## Net spin moment per atom and degree of spin polarisation near the Fermi level of crystals that contain oxygen

This table holds net spin moment per atom and degree of spin polarisation near the Fermi level for 15 crystals that contain oxygen. The values come from PBE calculations in SIESTA. Structure relaxation was done separately, with PBEsol. Mean atomic masses are taken from the formula and were not calculated.

```
crystal             net moment per atom (μB)  mean atomic mass (u)  degree of spin polarisation (%)
CoRuBi2O6 (P4/mmm)                       0.3                 67.40                            45.56
La2AlCoO6 (P4/mmm)                       0.1                 45.97                            73.50
Sr2TiRuO6 (I4/m)                         0.2                 42.02                            66.32
TaCrO4 (Cmmm)                            0.5                 49.49                            99.16
LaScFe2O6 (R32)                          0.6                 39.16                            77.20
La2YTiO6 (P3m1)                          0.1                 51.06                            99.94
Ba2FeWO6 (Fm-3m)                         0.4                 61.03                           100.00
Cd2MoSiO6 (Fm-3m)                        0.2                 44.48                            75.79
Sc2CoNiO6 (P4mm)                         0.1                 30.35                            44.12
TaRuO4 (Cmmm)                            0.1                 57.67                            25.95
SrCaVO4 (I4mm)                           0.1                 34.66                            83.42
VMnO4 (Cmmm)                             0.6                 28.31                             7.03
BaLaFe2O6 (R32)                          0.7                 48.39                            39.91
TiBO3 (R-3c)                             0.2                 21.33                           100.00
Mn3ZnO4 (R-3m)                           1.8                 36.77                            56.50
```

The 3 crystals that contain titanium have a mean degree of spin polarisation near the Fermi level of 88.75 %, the others one of 60.68 %. No clear trend links net spin moment per atom and degree of spin polarisation near the Fermi level across these crystals.